Density of states near the Fermi level and volume per atom across a set of crystals of space group R3m

For 14 crystals of space group R3m, we collect here the density of states near the Fermi level and volume per atom as calculated with r2SCAN using GPAW 26.7.0. Unlike the other columns, the mean atomic mass comes from the formula alone rather than from the calculations.

\begin{tabular}{lrrr}
\hline
crystal & DOS within 0.2 eV of the Fermi level (states/eV per atom) & mean atomic mass (u) & volume per atom (Å³) \\
\hline
SiPb3 & 0.22 & 162 & 35.507 \\
SiSn2Pb & 0.08 & 118 & 32.532 \\
GaInSb2 & 0.01 & 107 & 31.803 \\
In2AuSn2Sb & 0.39 & 131 & 27.588 \\
TaGe2Sb & 0.53 & 112 & 20.750 \\
TaCoSi2Ge2 & 0.33 & 74 & 15.468 \\
HfTiC & 0.61 & 79 & 14.777 \\
ZrWSiC & 0.26 & 79 & 14.531 \\
Mg2AuN & 0.12 & 65 & 14.366 \\
HfMoSiC & 0.30 & 79 & 14.277 \\
AlCu2Ir & 0.43 & 87 & 12.832 \\
HfTiWC2 & 0.25 & 87 & 12.555 \\
HfNbCN & 0.33 & 74 & 11.519 \\
TiAlCN & 0.03 & 25 & 9.473 \\
\hline
\end{tabular}

The highest density of states near the Fermi level in the table belongs to HfTiC (0.61 states/eV per atom), and the lowest to GaInSb2 (0.01 states/eV per atom). Within this table, the density of states near the Fermi level and the mean atomic mass show no clear relation to each other.